For 17 crystals that contain gold, the density of states near the Fermi level and formation energy were calculated with PBEsol, using Quantum ESPRESSO. The results are gathered in the table below. The mean atomic mass in the table is not a result of the calculations. It follows directly from the formula.

| crystal | mean atomic mass (u) | DOS within 0.2 eV of the Fermi level (states/eV per atom) | formation energy (eV/atom) |
|---|---|---|---|
| ZnGaAuO4 (R3m) | 56.58 | 0.3 | -1.0030 |
| Ni3Au (R-3m) | 93.26 | 1.5 | 0.1838 |
| Na4Au3 (Cmmm) | 97.55 | 0.3 | -0.1739 |
| Al2Cd4AuIr (R3m) | 111.60 | 0.4 | -0.0567 |
| Au4C3 (R-3m) | 117.70 | 0.4 | 1.6298 |
| InAuPd6 (P4/mmm) | 118.79 | 0.9 | -0.2601 |
| CuAuSn2 (P-6m2) | 124.48 | 0.3 | -0.1459 |
| Au2SnSe3 (Imm2) | 124.93 | 0.2 | -0.0621 |
| Zr5HfAgAu2 (Fmm2) | 126.27 | 0.6 | -0.3369 |
| InAg3Au (R3m) | 127.08 | 0.3 | 0.0133 |
| In4Au (Ccce) | 131.25 | 0.4 | -0.1232 |
| Ag2Au (I4/mmm) | 137.57 | 0.3 | -0.0106 |
| Au3Pd3Sn2 (Pmm2) | 143.45 | 0.4 | -0.2956 |
| La2ZnAu4Ge (R-3m) | 150.46 | 0.4 | -0.5522 |
| Au3IrN (Pm-3m) | 159.43 | 0.7 | 1.0600 |
| CrAu3 (Cu3Au type) | 160.73 | 0.5 | 0.0940 |
| ZrHfAu4 (C2/m) | 176.27 | 0.5 | -0.6297 |

Knowing the density of states near the Fermi level of a crystal here tells us little about its formation energy. The formation energy of Au4C3, 1.6298 eV/atom, is the highest in the table, while that of ZnGaAuO4, -1.0030 eV/atom, is the lowest.